Table of shear modulus, volume per atom and Poisson's ratio for crystals of three elements

Using UPET 0.3.1, the shear modulus, volume per atom and Poisson's ratio of 9 crystals of three elements were calculated with PET-MAD-S 1.6+D3(BJ). The results are tabulated below.

```
crystal                shear modulus (GPa)  volume per atom (Å³)  Poisson's ratio
TiSnF8 (Cmmm)                         41.8                  12.5           0.1767
Al4RuOs (C2/m)                       128.9                  13.6           0.1972
TaRuAs (half-Heusler)                 71.2                  17.2           0.3408
ZrSiSe (P4/nmm)                       66.0                  18.4           0.2130
GeSnS4 (P2/m)                         22.2                  21.3           0.2737
Sn2BrN (Pmn2_1)                       21.9                  22.6           0.1932
Ga2SeS (P6_3mc)                       21.6                  22.9           0.2524
MoTeSe (C2/m)                         27.2                  23.1           0.2001
Zn2Cd3Te5 (R3m)                       16.4                  31.8           0.3307
```

In general, the volume per atom is smaller where the shear modulus is higher. Not all crystals follow this pattern. For TaRuAs, the shear modulus is 71.2 GPa and thus higher than the 41.8 GPa of TiSnF8, while the volume per atom of TaRuAs (17.2 Å³) is larger than that of TiSnF8 (12.5 Å³).